# Table of longitudinal speed of sound, formation energy and transverse speed of sound for crystals that contain oxygen

Longitudinal speed of sound, formation energy and transverse speed of sound, calculated with PBE in the unnamed code, for 14 crystals that contain oxygen. Values are below.

| crystal | structure | longitudinal speed of sound (km/s) | formation energy (eV/atom) | transverse speed of sound (km/s) |
|---|---|---|---|---|
| V2Cd2O7 | C2/m | 5.090 | -1.9735 | 2.41 |
| Ca2PbO4 | Pbam | 5.431 | -2.1309 | 2.97 |
| NbSbO4 | Pnna | 4.318 | -2.1122 | 2.01 |
| HfO2 | I4_1/amd | 5.466 | -3.4649 | 2.42 |
| ScPO4 | I-4 | 6.213 | -2.8250 | 2.95 |
| GeO2 | P3_221 | 4.233 | -1.5869 | 2.53 |
| GeO2 | P3_121 | 4.240 | -1.5869 | 2.53 |
| LiReO4 | Fd-3m | 3.107 | -1.8522 | 1.45 |
| LuScTaNbO8 | P2 | 5.810 | -3.1381 | 2.91 |
| CaAl2Ga2O7 | P-1 | 6.733 | -2.5511 | 3.38 |
| ScAlGa2O6 | R3 | 7.827 | -2.4902 | 4.17 |
| ScGaAu2O4 | P-3m1 | 4.776 | -1.6546 | 2.30 |
| InAg7O4 | C2/m | 2.977 | -0.1516 | 0.72 |
| Rb3KNi2O4 | Amm2 | 3.436 | -1.1362 | 1.87 |

The formation energy of InAg7O4 is the highest here, -0.1516 eV/atom. That of HfO2 is the lowest, -3.4649 eV/atom. Trend: higher formation energy, lower longitudinal speed of sound. It holds for most rows, not all. ScAlGa2O6 and HfO2 go against this. Formation energy: -2.4902 eV/atom for ScAlGa2O6, -3.4649 eV/atom for HfO2. Longitudinal speed of sound: 7.827 km/s for ScAlGa2O6, 5.466 km/s for HfO2. So ScAlGa2O6 has the higher formation energy but the higher longitudinal speed of sound.